# Results for crystals that contain rubidium: band gaps

We calculated the band gaps of 7 crystals that contain rubidium with rSCAN, using GPAW, and collected the results in this table. The crystal structures were relaxed with PBEsol before these calculations. No calculation is needed for the mean atomic mass, since the formula fixes it.

| crystal | structure | mean atomic mass (u) | band gap (eV) |
|---|---|---|---|
| CsRbGeI3Br3 | C2 | 101.27 | 0.00 |
| CsRbZrI3Br3 | C2 | 103.33 | 2.16 |
| RbKAl2F8 | Cmmm | 27.54 | 8.03 |
| CsRbScTlCl6 | F-43m | 68.04 | 3.56 |
| RbAlF4 | P4/mbm | 31.41 | 8.09 |
| Rb2Se3 | Cmc2_1 | 81.57 | 0.89 |
| RbO | Immm | 50.73 | 2.29 |

- At 8.09 eV, the band gap of RbAlF4 is the largest band gap here. The smallest band gap is that of CsRbGeI3Br3, at 0.00 eV.
- Crystals with a larger band gap tend to have a lower mean atomic mass.
- Not every pair fits. The band gap of CsRbZrI3Br3 is larger than that of CsRbGeI3Br3 (2.16 eV against 0.00 eV), and still the mean atomic mass of CsRbZrI3Br3 is higher (103.33 u against 101.27 u).
- The mean band gap is 1.91 eV across the 3 crystals that contain caesium, compared with 4.83 eV across the others.

Whether every one of these crystals can be made is not something these calculations show. A few exist only on paper.